Calculated with PBE0@PBE in GPAW, the band gap and ionisation energy of 10 films with (001) faces are listed here. Relaxation of the structures was done earlier, with PBEsol.

| crystal | crystal structure | film | band gap (eV) | ionisation energy (eV) |
|---|---|---|---|---|
| YNbO4(001) | P2_1 | 15.8 Å | 4.5 | 5.12 |
| HfSO(001) | P2_13 | 8.4 Å | 4.0 | 6.14 |
| AgAsO2(001) | C2 | 18.9 Å | 4.2 | 6.47 |
| GeSnO4(001) | P-42_1m | 18.3 Å | 2.5 | 7.61 |
| KCl(001) | rock salt | 15.6 Å | 7.1 | 7.66 |
| NbNO(001) | P2_1/c | 5.1 Å | 3.8 | 7.91 |
| LiAlO2(001) | P4_12_12 | 7.8 Å | 6.2 | 8.02 |
| SiO2(001) | P4_32_12 | 4.6 Å | 4.4 | 8.29 |
| SnO2(001) | rutile | 6.4 Å | 3.2 | 8.74 |
| CaF2(001) | Pnma | 7.0 Å | 9.6 | 10.28 |

The largest band gap is that of CaF2(001), at 9.6 eV, and the smallest is that of GeSnO4(001), at 2.5 eV. Ionisation energy and band gap show no clear relation in this table. With ionisation energy 7.61 eV for GeSnO4(001) and 7.66 eV for KCl(001), the two are close, yet their band gaps differ clearly: 2.5 eV against 7.1 eV.